### Degree of spin polarisation near the Fermi level and mean nearest-neighbour distance of crystals of three elements

Below are degree of spin polarisation near the Fermi level and mean nearest-neighbour distance of 17 crystals of three elements, calculated with LDA using CP2K. Unlike the other columns, the mean atomic mass needs no calculation beyond the formula.

```
crystal          structure  mean atomic mass (u)  degree of spin polarisation (%)  mean nearest-neighbour distance (Å)
RbMnBi              P4/nmm                 116.5                               48                                3.084
RbMnSb              P4/nmm                  87.4                               27                                2.996
VBiTe4               P-6m2                 128.4                               26                                2.913
AlCoAg2               P3m1                  75.4                               42                                2.539
MnCoSn            P6_3/mmc                  77.5                               21                                2.512
MnNiSb        half-Heusler                  78.5                               97                                2.499
FeNiSb        half-Heusler                  78.8                               79                                2.478
Mn5FeGe2              Amm2                  59.5                               23                                2.447
Cr2TeSe               P4mm                  77.6                               53                                2.439
MnFe2Si            Heusler                  48.7                               98                                2.372
Mn2AsP               P-6m2                  53.9                               16                                2.352
KCoF3     cubic perovskite                  31.0                              100                                2.143
MnFe3N               Pm-3m                  47.3                               12                                2.013
Cr3TlB4               Pmmm                  50.5                                0                                1.993
ZnCo3C               Pm-3m                  50.8                               54                                1.980
MnInF4               P-43m                  41.0                               46                                1.945
CrAlF5                Immm                  24.9                              100                                1.801
```

Split by whether they contain fluorine, the crystals differ in mean degree of spin polarisation near the Fermi level: 82 % for those 3, 43 % for the others. Across these crystals, knowing the degree of spin polarisation near the Fermi level says little about the mean atomic mass.